Electron affinity, ionisation energy and minimum direct gap of films that contain oxygen

This table holds calculated electron affinity, ionisation energy and minimum direct gap for 14 films that contain oxygen. The method is revPBE, and the program is GPAW 26.7.0. Structure relaxation was done separately, with PBE.

```
crystal	crystal structure	film	electron affinity (eV)	ionisation energy (eV)	minimum direct gap (eV)
Cs2O(11-20)	R-3m	10.7 Å	1.33	1.949	0.64
ZrO2(010)	–	8 Å, Zr at the surface	1.54	3.538	2.00
Bi2SeO2(101)	I4/mmm	11.2 Å	3.11	4.473	1.55
Rh2O3(0001)	R-3c	9.4 Å	4.36	4.818	0.46
HfO2(100)	P4_2/nmc	9.0 Å	1.75	4.875	3.27
MgZnO2(11-20)	P3m1	4.9 Å	3.25	5.533	2.28
YClO(100)	P4/nmm	9.8 Å	1.57	5.829	4.62
HfTiO4(001)	P2/c	10.2 Å	3.82	5.914	2.09
MgSiO3(001)	C2/c	9.9 Å	3.00	5.999	3.12
Ta2O5(100)	Pmmn	9.7 Å	3.93	6.027	2.19
YAlO3(11-20)	–	11 Å, O at the surface	2.23	6.318	4.11
GeSnO4(001)	P2_1/c	10.3 Å	5.90	6.882	0.98
TiO2(100)	Pbcn	6.9 Å	5.11	7.675	2.57
GeO2(001)	P4_12_12	9.1 Å	5.47	7.706	2.25
```

The ionisation energy ranges from 1.949 eV for Cs2O(11-20) up to 7.706 eV for GeO2(001). Crystals with a larger electron affinity mostly have a higher ionisation energy too. Rh2O3(0001) and YAlO3(11-20) go against this. Rh2O3(0001) has the larger electron affinity, 4.36 eV to 2.23 eV, while its ionisation energy of 4.818 eV is lower than the 6.318 eV of YAlO3(11-20).